Results for crystals that contain oxygen: minimum direct gaps

This table collects calculated minimum direct gaps for 15 crystals that contain oxygen, obtained with PBEsol in GPAW 26.7.0. These calculations start from structures relaxed with another method, PBE. The mean atomic mass requires no calculation beyond the formula itself.

| crystal | minimum direct gap (eV) | mean atomic mass (u) |
|---|---|---|
| CO2 (P6_222) | 6.157 | 15 |
| ZrSiO4 (P-3m1) | 4.061 | 31 |
| TiGeO4 (P2_1) | 3.866 | 31 |
| TiGe2O6 (C2) | 4.040 | 32 |
| Li2TaNbO6 (P4/m) | 2.312 | 38 |
| GeSnO4 (Pmmm) | 0.341 | 43 |
| BaCaZr2O6 (Cmmm) | 3.250 | 46 |
| KZrTiBiO6 (Cm) | 3.111 | 48 |
| ScIn3O6 (R3) | 2.029 | 49 |
| Cu2SnO3 (Cc) | 0.340 | 49 |
| CsNbO3 (P4mm) | 2.517 | 55 |
| Ta2O5 (Pmm2) | 2.581 | 63 |
| Cs2TaNbO6 (Pmm2) | 2.569 | 64 |
| CaBi2O4 (spinel) | 1.689 | 75 |
| CsBiO2 (R-3m) | 1.367 | 93 |

As a tendency, mean atomic mass and minimum direct gap move in opposite directions across these crystals. Against this tendency, Ta2O5 combines a higher mean atomic mass than GeSnO4 (63 u against 43 u) with a minimum direct gap that is larger (2.581 eV against 0.341 eV). Of all entries, CO2 has the largest minimum direct gap, 6.157 eV, and Cu2SnO3 the smallest, 0.340 eV.